Ionisation energy, electron affinity and minimum direct gap for a set of films that contain boron

The table below lists the ionisation energy, electron affinity and minimum direct gap of 17 films that contain boron. All values were calculated with HSE06 in VASP. The crystal structures were relaxed beforehand with PBE, a different method from the one used for the values here.

```
crystal             crystal structure                     film  ionisation energy (eV)  electron affinity (eV)  minimum direct gap (eV)
B6As2PN3(10-10)                  P31m                   13.4 Å                   4.545                     3.6                      1.1
In2B2SbP3(11-20)                    –   7 Å, Sb at the surface                   4.978                     4.0                      1.3
Al5B5Sb2As8(11-20)                  –   9 Å, Sb at the surface                   5.161                     4.1                      1.4
B2PN(11-20)                       R3m                    8.7 Å                   5.325                     4.2                      1.9
Ga2BAs3(100)                     Imm2                    7.6 Å                   5.348                     4.1                      1.3
AlBSbAs(11-20)                    R3m                    7.8 Å                   5.379                     4.1                      1.5
B2Te5(100)                       I4/m                   16.0 Å                   5.444                     4.3                      1.3
BAs(110)                  zinc blende                   20.4 Å                   5.498                     4.5                      2.3
Al2BAs3(11-20)                   P3m1                    7.7 Å                   5.614                     4.1                      1.6
AlGa2B2P5(11-20)                  R3m                    7.2 Å                   5.758                     4.1                      1.9
AlB2AsP2(11-20)                  P3m1                    7.0 Å                   5.886                     4.4                      1.6
AlBAs2(11-20)                     R3m                    3.7 Å                   5.966                     3.7                      2.2
AlBN2(010)                          –  10 Å, Al at the surface                   6.005                     2.8                      3.3
BP(110)                   zinc blende                    6.4 Å                   6.264                     4.8                      2.4
AlB3N4(11-20)                    P3m1                    5.4 Å                   6.306                     2.6                      3.8
LaBO3(010)                     P2_1/m                    7.7 Å                   7.314                     2.0                      5.3
RbBH4(001)                      F-43m                   10.4 Å                   7.497                     0.8                      6.7
```

There is a general tendency for a larger minimum direct gap to go with a higher ionisation energy. Do not expect it to hold for every pair. A case that breaks the pattern is B2PN(11-20). Its minimum direct gap of 1.9 eV is larger than the 1.3 eV of B2Te5(100), and yet its ionisation energy, at 5.325 eV, is lower than the 5.444 eV of B2Te5(100). BAs(110) is another exception. Its minimum direct gap is larger than that of AlB2AsP2(11-20) (2.3 eV against 1.6 eV), yet its ionisation energy, at 5.498 eV, is lower than the 5.886 eV of AlB2AsP2(11-20). A mean ionisation energy of 5.173 eV is found for the 3 crystals that contain antimony, against 5.912 eV for the remaining ones.